The table below lists the gap between filled and empty levels and maximum atomic spin moment of 14 point defects in crystals that contain selenium, all calculated with HSE06 in VASP. These calculations start from structures that had already been relaxed with rev-vdW-DF2.

| crystal | crystal structure | defect | gap between filled and empty levels (eV) | max. spin moment of an atom (μB) |
|---|---|---|---|---|
| WMo3Se8 | Pmm2 | Mo-on-Se antisite (site 1 of 4), cell of 24 atoms | 0.885 | 2.15 |
| MoSeS | P6_3mc | Mo-on-S antisite, cell of 24 atoms | 0.842 | 2.12 |
| WMoSe2S2 | P-6m2 | Mo-on-Se antisite, cell of 24 atoms | 0.776 | 2.05 |
| WMoSe4 | P-6m2 | Mo-on-Se antisite (next to 3 W), cell of 24 atoms | 0.745 | 1.92 |
| W3MoSe4S4 | Pmm2 | W-on-S antisite (next to 1 Mo and 2 W), cell of 24 atoms | 0.706 | 1.81 |
| W2SeS3 | P3m1 | W-on-S antisite (site 1 of 3), cell of 24 atoms | 0.618 | 1.82 |
| WMoTe2Se2 | P3m1 | Mo-on-Te antisite (next to 3 Mo), cell of 24 atoms | 0.594 | 1.88 |
| PdPtSe4 | P2_1/c | I-doped, cell of 24 atoms | 0.563 | 0.39 |
| MoTeSe | P-3m1 | Te vacancy, cell of 23 atoms | 0.410 | 0.04 |
| Ge4Se3S | Pm | 12.5% Al | 0.342 | 0.18 |
| ZrSe2 | CdI2 type | Au-doped, cell of 27 atoms | 0.276 | 0.19 |
| GeSb2Se4 | – | 6.25% As, sheet | 0.000 | 0.10 |
| PbSe | rock salt | Pb vacancy, cell of 31 atoms | 0.000 | 0.08 |
| TaMo3Se3S5 | P3m1 | 11.1% In | 0.000 | 0.34 |

Splitting the table, the 6 crystals that contain tungsten come to a mean gap between filled and empty levels of 0.721 eV, and the others to 0.304 eV. On the whole, a larger maximum atomic spin moment goes along with a larger gap between filled and empty levels in this set. This does not hold for TaMo3Se3S5 with 11.1% In and the Te vacancy in MoTeSe: the maximum atomic spin moment of TaMo3Se3S5 with 11.1% In is larger (0.34 μB compared with 0.04 μB), but its gap between filled and empty levels is smaller, 0.000 eV against 0.410 eV.